### Crystals that contain bromine and their computed formation energy, band gap and maximum zone-centre phonon frequency without LO shift

We computed formation energy, band gap and maximum zone-centre phonon frequency without LO shift with PBE+D3(BJ) in Quantum ESPRESSO for 12 crystals that contain bromine, and the table gives the results.

| crystal | formation energy (eV/atom) | band gap (eV) | max. phonon at Γ, no LO shift (cm⁻¹) |
|---|---|---|---|
| Ca2BrCl3 (P3m1) | -2.489 | 4.942 | 280.4 |
| Mg2IBr3 (P3m1) | -1.636 | 3.028 | 321.9 |
| Ca2H2BrCl (P4mm) | -1.597 | 3.983 | 1031.2 |
| LiAlBr4 (Cmmm) | -1.412 | 2.364 | 354.4 |
| RbGeBr3 (cubic perovskite) | -1.307 | 0.423 | 81.3 |
| ZnCdI2Br2 (Pmm2) | -0.923 | 1.931 | 211.4 |
| Sn2I3Br (P3m1) | -0.871 | 1.687 | 154.1 |
| LiSbBr4 (R-3m) | -0.855 | 0.000 | 226.0 |
| CdGeBr6 (R3) | -0.832 | 1.274 | 221.2 |
| SrPbAsBr (Pmm2) | -0.826 | 0.310 | 179.3 |
| Cd2AsBr (P3m1) | -0.312 | 0.000 | 196.2 |
| In2PBr (R3m) | -0.237 | 1.149 | 329.7 |

The band gap and the formation energy tend to move in opposite directions: where the band gap is larger, the formation energy is mostly lower. The tendency does not hold for In2PBr compared with LiSbBr4. Although the band gap of In2PBr is larger, at 1.149 eV against 0.000 eV, its formation energy of -0.237 eV/atom is higher than the -0.855 eV/atom of LiSbBr4. Likewise, when we compare Sn2I3Br with RbGeBr3, we see a larger band gap for Sn2I3Br (1.687 eV vs. 0.423 eV) together with a higher formation energy (-0.871 eV/atom vs. -1.307 eV/atom).